The table reports mean nearest-neighbour distance, density and net spin moment per atom for 6 crystals of four elements. These values were not measured but calculated, with r2SCAN in VASP 6.6.1.

| crystal | mean nearest-neighbour distance (Å) | density (g/cm³) | net moment per atom (μB) |
|---|---|---|---|
| NbCrSi3C5 (P3m1) | 1.9239 | 4.25 | 0.2 |
| RbIn2MoF6 (Fm-3m) | 2.3491 | 4.38 | 0.3 |
| Sr2CuSeO6 (I4/m) | 1.9905 | 5.86 | 0.1 |
| Sr2MnWO6 (Fm-3m) | 2.1245 | 6.49 | 0.5 |
| Al6CoNi4Pt (P4/mmm) | 2.4895 | 7.43 | 0.0 |
| InNi3Au3Sn (Pmm2) | 2.5368 | 12.11 | 0.1 |

The mean nearest-neighbour distance is largest for InNi3Au3Sn (2.5368 Å) and smallest for NbCrSi3C5 (1.9239 Å). A broad positive relation between mean nearest-neighbour distance and density is seen: the crystals with a larger mean nearest-neighbour distance mostly show a higher density. An exception to this tendency is provided by RbIn2MoF6 and Sr2CuSeO6: RbIn2MoF6 has the larger mean nearest-neighbour distance of the two (2.3491 Å against 1.9905 Å), yet its density (4.38 g/cm³) is lower than that of Sr2CuSeO6 (5.86 g/cm³).